Calculated change in volume per atom and distance to the site's neighbours of point defects in crystals that contain phosphorus

In this example we look at 20 point defects in crystals that contain phosphorus. For each of them the table gives the change in volume per atom and distance to the site's neighbours, all calculated with PBE using VASP 6.6.1.

\begin{tabular}{lrrrr}
\hline
crystal & crystal structure & defect & change in volume (\%) & mean distance to neighbours (Å) \\
\hline
TaNbAsP & Cm & 25\% Si & 0.768 & 2.579 \\
AlGa2PN2 & Cm & As-doped, cell of 36 atoms & 0.841 & 2.335 \\
Al3B2As3P2 & R3m & Si-doped, cell of 30 atoms & 0.452 & 1.996 \\
In4As3P & Pmm2 & 8.33\% S, +3.6\% biaxial strain in the (001) plane & 0.284 & 2.738 \\
Ga5AsP4 & Imm2 & 20\% Si & -1.860 & 2.293 \\
In2AsP & R3m & Pb-doped, +3\% biaxial strain in the (0001) plane, cell of 28 atoms & 0.590 & 2.773 \\
LaFe4P12 & Im-3 & 12.5\% Al & 2.406 & 2.457 \\
GaAlP2 & R3m & 25\% Si & -1.286 & 2.328 \\
Ga4In3As2P5 & Cm & 16.7\% Sn & 1.191 & 2.626 \\
InP & wurtzite & 12.5\% Ge & 1.623 & 2.634 \\
AlGaSbP & P3m1 & Zn-doped, cell of 36 atoms & -0.597 & 2.530 \\
Al3Ga3As4P2 & Cm & 11.1\% Hg & 1.163 & 2.616 \\
Al2PN & R3m & 12.5\% Si & -1.584 & 1.832 \\
Al4PN3 & Pm & Si-doped, +1.5\% biaxial strain in the (001) plane, cell of 32 atoms & 3.181 & 2.349 \\
AlIn4P5 & R3m & Ti-doped, cell of 30 atoms & -1.008 & 2.432 \\
CeZnCuP2 & P3m1 & 16.7\% Hf & -2.308 & 3.037 \\
Y2CdP2Br2 & R3m & 25\% Se & -2.761 & 2.858 \\
GaBP2 & R3m & 14.3\% Si, +1\% biaxial strain in the (0001) plane & 0.923 & 2.327 \\
In3Sb2P & P3m1 & Cd-doped, cell of 24 atoms & -0.706 & 2.746 \\
Li2ZnCdP2 & P-4m2 & 12.5\% Pb & 9.320 & 2.722 \\
\hline
\end{tabular}

It is worth checking whether the change in volume per atom and the distance to the site's neighbours are related, but in this table there is no clear connection between them. If we sort the table by distance to the site's neighbours, CeZnCuP2 with 16.7% Hf comes out on top with 3.037 Å, and Al2PN with 12.5% Si sits at the bottom with 1.832 Å.